For 11 crystals that contain selenium, the table reports volume per atom and density as obtained from calculations with PET-MAD-S 1.6+D3(BJ). These calculations were carried out in UPET. The mean atomic mass requires no calculation beyond the formula of each crystal.

| crystal | volume per atom (Å³) | mean atomic mass (u) | density (g/cm³) |
|---|---|---|---|
| H2SeO3 (P1) | 10.77 | 21.5 | 3.31 |
| Zn3Be2SeS4 (R3m) | 17.80 | 42.1 | 3.93 |
| ReSeS (P-1) | 19.61 | 99.1 | 8.39 |
| W4Se5S3 (P3m1) | 19.65 | 102.2 | 8.64 |
| Ba3SrH6Se12N2 (P-6) | 23.15 | 61.7 | 4.43 |
| Rb2B2SeS5 (P2_1) | 23.16 | 43.2 | 3.10 |
| ZrSnSeS3 (P3m1) | 23.79 | 64.2 | 4.48 |
| Hf3TiSe8 (C2/m) | 24.22 | 101.3 | 6.94 |
| ScBiTeSe2 (R3m) | 27.91 | 107.9 | 6.42 |
| In4Se3S (P-6m2) | 28.49 | 91.0 | 5.30 |
| Bi3Te2Se (P3m1) | 33.06 | 160.2 | 8.05 |

W4Se5S3 shows the highest density in the table, with 8.64 g/cm³. Rb2B2SeS5 lies at the other end, with 3.10 g/cm³. Where the mean atomic mass is higher, the density is usually higher as well. A counterexample is found in ScBiTeSe2 and ReSeS. With 107.9 u against 99.1 u, ScBiTeSe2 has the higher mean atomic mass. With 6.42 g/cm³ against 8.39 g/cm³, its density is still lower than that of ReSeS. A heavier mean atomic mass raises density, and a larger volume per atom lowers it. For ScBiTeSe2 the second effect dominates, with 27.91 Å³ against 19.61 Å³ for ReSeS. It is therefore less dense than ReSeS.

Such results say nothing about whether each crystal can actually be made. Some of the crystals have so far been described only on paper.